### Computed energy above the bulk, minimum direct gap and effective electron mass for sheets that contain selenium

The table below lists the energy above the bulk, minimum direct gap and effective electron mass of 9 sheets that contain selenium, calculated with r2SCAN+D3(BJ) in VASP.

```
crystal              form  energy above the bulk (J/m²)  minimum direct gap (eV)  electron mass (mₑ)
Bi2Te2Se         3 layers                         0.312                    0.710                0.10
Bi3SbTe3Se3  single layer                         0.312                    1.369                0.12
In2Se3           2 layers                         0.181                    1.266                0.18
Sb4Se3S3     single layer                         0.495                    1.520                0.25
SnSe2            2 layers                         0.303                    1.319                0.31
HfSe2            4 layers                         0.358                    1.768                0.38
Mo2SeS3      single layer                         0.436                    1.744                0.46
Mo3TeSeS4    single layer                         0.434                    1.648                0.51
HfSn2SeS5    single layer                         0.286                    1.630                0.59
```

HfSe2 has the largest minimum direct gap, 1.768 eV, and Bi2Te2Se the smallest, 0.710 eV. Where the effective electron mass is larger, the minimum direct gap is usually larger too. HfSe2 and HfSn2SeS5 break the rule: HfSn2SeS5 has a larger effective electron mass (0.59 mₑ against 0.38 mₑ) and still a smaller minimum direct gap (1.630 eV against 1.768 eV). The 4 crystals that contain sulfur have a mean minimum direct gap of 1.635 eV, the others one of 1.286 eV.